**Calculated net spin moments per atom for crystals of four elements**

The table gives net spin moments per atom of 14 crystals of four elements. These are calculated values, obtained with r2SCAN in VASP. Geometry relaxation was done with a different method, PBE+U, before these calculations. Mean atomic mass is included for reference. It is derived from the formula alone.

```
crystal              mean atomic mass (u)  net moment per atom (μB)
Lu3YFe4O12 (Pm)                      51.5                      0.00
Cs4Mn3CoF12 (R-3m)                   49.2                      0.10
VNi2BiO6 (Cmcm)                      47.3                      0.00
CrInAg2F7 (Imma)                     46.9                      0.34
Sr2LaCo3O7 (P2)                      46.4                      0.61
BaSrNi4O8 (Pmmn)                     42.0                      0.29
ZnCrAgF6 (P4_2nm)                    37.7                      0.33
KNb3Co2O10 (P4/mmm)                  37.2                      0.38
RbCrCoF6 (C2/m)                      34.5                      0.33
NaNb4V5O18 (Cm)                      33.5                      0.07
Li3NbCo4O8 (C2/m)                    29.8                      0.00
NaV3Fe2O8 (R3m)                      29.7                      0.42
K2Ti3VO9 (C2/m)                      27.8                      0.07
NaVSiO5 (C2/c)                       22.8                      0.00
```

Knowing the net spin moment per atom of a crystal in this table does not help predict its mean atomic mass.